For 7 crystals that contain antimony, the table reports the elastic constant C44, Fermi velocity and elastic constant C12, computed at the PBEsol level in VASP.

| crystal | C44 (GPa) | mean Fermi velocity (×10⁵ m/s) | C12 (GPa) |
|---|---|---|---|
| FeNi2Sb (Heusler) | 73.18 | 2.504 | 169 |
| MnIrSb (half-Heusler) | 50.84 | 4.287 | 133 |
| ScAlSb2 (P4/mmm) | 10.41 | 5.572 | 73 |
| AlBSbP (P3m1) | 41.01 | 8.753 | 50 |
| InBSbP (P3m1) | 33.80 | 8.380 | 43 |
| InAuSb2 (P-4m2) | 7.55 | 6.926 | 38 |
| LiSb (P4/mmm) | 5.67 | 13.276 | 6 |

The elastic constant C12 ranges from 6 GPa for LiSb to 169 GPa for FeNi2Sb. The elastic constant C44 and the elastic constant C12 broadly increase together: where the elastic constant C44 is higher, the elastic constant C12 is usually higher. AlBSbP and ScAlSb2 run against the tendency: with an elastic constant C44 of 41.01 GPa against 10.41 GPa, AlBSbP has the higher elastic constant C44, whereas its elastic constant C12, 50 GPa against 73 GPa, is lower.